### Calculated maximum gap near the Fermi level and outward shift of the neighbours of point defects in crystals that contain molybdenum

The table lists the maximum gap near the Fermi level and outward shift of the neighbours of 15 point defects in crystals that contain molybdenum. All values were calculated with rVV10 in the unnamed code.

| crystal | crystal structure | defect | max. gap near the Fermi level (eV) | mean outward shift of neighbours (Å) |
|---|---|---|---|---|
| W3MoSe8 | Imm2 | Se vacancy (site 2 of 4), cell of 23 atoms | 0.57 | -0.089 |
| W3MoTeSe7 | Cm | Se vacancy (site 3 of 7), cell of 23 atoms | 0.50 | -0.087 |
| WMoSe4 | P-6m2 | Se vacancy (next to 3 W), cell of 23 atoms | 0.57 | -0.087 |
| WMoTe2Se2 | P-6m2 | Se vacancy, cell of 23 atoms | 0.27 | -0.070 |
| WMoSe2S2 | P3m1 | S vacancy (next to 3 W), −1.5% biaxial strain in the (0001) plane, cell of 23 atoms | 0.66 | -0.060 |
| MoSe2 | R3m | Se vacancy (site 1 of 2), cell of 35 atoms | 0.48 | -0.031 |
| Mo2TeSeS2 | P3m1 | S-on-Se antisite, cell of 24 atoms | 0.25 | -0.027 |
| Mo2SeS3 | Pm | S vacancy (site 1 of 3), cell of 35 atoms | 0.45 | -0.010 |
| WMoS4 | P-3m1 | S vacancy (site 3 of 4), cell of 35 atoms | 0.23 | -0.009 |
| MoTeS | Cm | S vacancy (site 2 of 3), cell of 26 atoms | 0.36 | -0.002 |
| W2Mo2Se3S5 | P3m1 | Mo-on-W antisite (next to 3 S and 3 Se), cell of 48 atoms | 0.21 | 0.000 |
| WMo3Te8 | Imm2 | W-on-Mo antisite (site 2 of 2), cell of 24 atoms | 0.72 | 0.002 |
| WMo2Te4Se2 | P-6m2 | Mo-on-W antisite, cell of 36 atoms | 0.51 | 0.004 |
| MoO3 | P2_1/m | O vacancy (site 2 of 3), cell of 31 atoms | 1.04 | 0.009 |
| MoSeS | Pnma | Se-on-S antisite, cell of 24 atoms | 0.80 | 0.023 |

No clear trend connects the maximum gap near the Fermi level with the outward shift of the neighbours in this set. The maximum gap near the Fermi level ranges from 0.21 eV for the Mo-on-W antisite in W2Mo2Se3S5 to 1.04 eV for the O vacancy in MoO3.